Distance to the site's neighbours and change in volume per atom results for point defects in crystals that contain niobium

The following distance to the site's neighbours and change in volume per atom values were obtained from the chgnet package calculations with CHGNet 0.3.0. The set comprised 14 point defects in crystals that contain niobium.

```
crystal     crystal structure                      defect  mean distance to neighbours (Å)  change in volume (%)
Nb3Ge                   Pm-3n                      25% Bi                            3.021                   3.6
NbRh3              Cu3Au type                    16.7% Pd                            2.773                   1.0
TaNbAsP                  Imm2  Hf-doped, cell of 36 atoms                            2.647                   0.7
Hf2TiNbN4              Pmn2_1                    12.5% Na                            2.295                  -0.3
ScNbPb2O6                Amm2                     8.33% N                            2.267                   0.3
Hf2Ti3NbN6               C2/m                     16.7% C                            2.200                   1.1
TiTaNb2C4                P4mm   V-doped, cell of 32 atoms                            2.181                  -1.1
Li2NbSbO6                  R3  Ni-doped, cell of 40 atoms                            2.116                   0.6
Li2TaNbO6                 R-3  Hf-doped, cell of 40 atoms                            2.072                   0.9
LiNbO3                    R3c                    12.5% Te                            2.033                  -0.4
NbAlPb2O6                Pmm2                     16.7% N                            2.030                   1.1
HfNbIr2O8                C2/m                     12.5% N                            2.021                   0.5
NbPO5                  P4/nmm   V-doped, cell of 28 atoms                            1.873                  -1.9
NbSi2BiO8               I-4m2   V-doped, cell of 36 atoms                            1.744                   2.6
```

Sorting the entries by distance to the site's neighbours did not bring any order into the change in volume per atom. Of all entries, Nb3Ge with 25% Bi had the largest distance to the site's neighbours (3.021 Å) and V-doped NbSi2BiO8 the smallest (1.744 Å). Of the entries, 8 contain oxygen. Their mean distance to the site's neighbours was 2.019 Å, against 2.519 Å for the others.